**Calculated formation energy, density and mean nearest-neighbour distance for crystals of space group R3m**

For 19 crystals of space group R3m I calculated the formation energy, density and mean nearest-neighbour distance with PET-OMat-S in UPET. The results are in the table that follows. The column with the mean atomic mass comes from the formula alone.

```
crystal     formation energy (eV/atom)  density (g/cm³)  mean nearest-neighbour distance (Å)  mean atomic mass (u)
ZrSiGe2                         0.2504             4.40                                 2.48                  66.1
CrCd2FePt2                      0.2384             9.72                                 2.69                 120.5
Si5Sn3                          0.1618             3.98                                 2.52                  62.1
Al4SnC2                         0.0782             3.77                                 2.17                  35.8
TiC                            -0.0093             3.66                                 1.87                  29.9
AlInBiSb                       -0.0166             5.60                                 2.76                 118.1
Zr2Si3C5                       -0.0619             4.23                                 1.98                  32.7
Ta3Mn3Al2                      -0.1356            10.81                                 2.58                  95.2
TiAl2Co                        -0.1386             4.55                                 2.58                  40.2
Hg6PbS7                        -0.1522             6.89                                 2.61                 116.8
Ag4Sb4Se7S                     -0.1724             6.54                                 2.84                  94.0
ZrAlSiC                        -0.2531             4.43                                 2.33                  39.6
Ga3In2As5                      -0.2666             5.16                                 2.54                  81.3
MnCdTe2                        -0.2844             5.14                                 2.77                 105.6
HgPb4Te4Se                     -0.3335             8.04                                 3.11                 161.9
TiWSiC                         -0.3570             8.60                                 2.25                  68.0
Zn6PbS7                        -0.7257             4.46                                 2.39                  58.9
MgZn4SeS4                      -0.9053             3.82                                 2.38                  49.3
MgZnSe2                        -0.9675             4.06                                 2.51                  61.9
```

The data show a positive link between mean atomic mass and mean nearest-neighbour distance, although some crystals may not follow it. I find that TiWSiC and TiAl2Co break the tendency. TiWSiC has the higher mean atomic mass (68.0 u to 40.2 u), while its mean nearest-neighbour distance, 2.25 Å, is smaller than that of TiAl2Co, 2.58 Å. Of all entries, HgPb4Te4Se shows the largest mean nearest-neighbour distance (3.11 Å), while TiC shows the smallest mean nearest-neighbour distance (1.87 Å).